**Calculated lattice parameter a and density for crystals of space group R3m**

We ran RPBE+D3 calculations in GPAW on 9 crystals of space group R3m, and the table shows the resulting lattice parameter a and density. The mean atomic mass is included for reference and is fixed by the formula, not by any calculation.

| crystal | mean atomic mass (u) | a (Å) | density (g/cm³) |
|---|---|---|---|
| SnPbBiP | 141 | 4.4224 | 6.053 |
| Bi2Te2Se | 150 | 4.3533 | 7.538 |
| SnPbSbP | 120 | 4.3448 | 5.311 |
| Bi2Te2S | 141 | 4.3178 | 7.319 |
| SnPbAsP | 108 | 4.1650 | 5.309 |
| GaTlTeSe | 120 | 4.1574 | 6.425 |
| GaInTeSe | 98 | 4.1114 | 5.287 |
| InSe | 97 | 4.0854 | 5.331 |
| SiSnC2 | 43 | 3.3442 | 5.324 |

The lattice parameter a ranges from 3.3442 Å for SiSnC2 up to 4.4224 Å for SnPbBiP. On the whole, the lattice parameter a follows the mean atomic mass: where the mean atomic mass is higher, the lattice parameter a tends to be larger too.

Bi2Te2Se and SnPbBiP break the pattern: Bi2Te2Se has the higher mean atomic mass of the two (150 u versus 141 u), and still its lattice parameter a (4.3533 Å) is smaller than that of SnPbBiP (4.4224 Å). If we separate out the 3 crystals that contain bismuth, their mean lattice parameter a is 4.3645 Å, against 4.0347 Å for the remainder of the table.